This table gathers calculated values of net spin moments per atom for 6 crystals of 5 elements. The calculations used rSCAN and were run in VASP. Structural relaxation was done separately, with PBE. The mean atomic mass is set by the formula, not by the calculations. The calculations say nothing about whether each of these crystals can be made, and a few are so far only on paper.

```
crystal	structure	mean atomic mass (u)	net moment per atom (μB)
ZrHfTiVO8	Cmm2	41	0.1
LiFe3Co3Si2Ge2	R3m	50	0.7
LiFe3Co3SiGe3	R3m	54	0.7
LiFe3Co3Si3Ge	R3m	46	0.6
MnCu2SnSe2S2	Fmm2	65	0.6
Fe2CoNiPt3Rh	Pmm2	115	1.4
```

Crystals with a higher mean atomic mass tend to have a larger net spin moment per atom as well. Compare MnCu2SnSe2S2 and LiFe3Co3Si2Ge2: the mean atomic mass is higher for MnCu2SnSe2S2 (65 u against 50 u), while the net spin moment per atom of MnCu2SnSe2S2 is smaller (0.6 μB against 0.7 μB). Fe2CoNiPt3Rh shows the largest net spin moment per atom in the table, at 1.4 μB, while ZrHfTiVO8 shows the smallest, at 0.1 μB.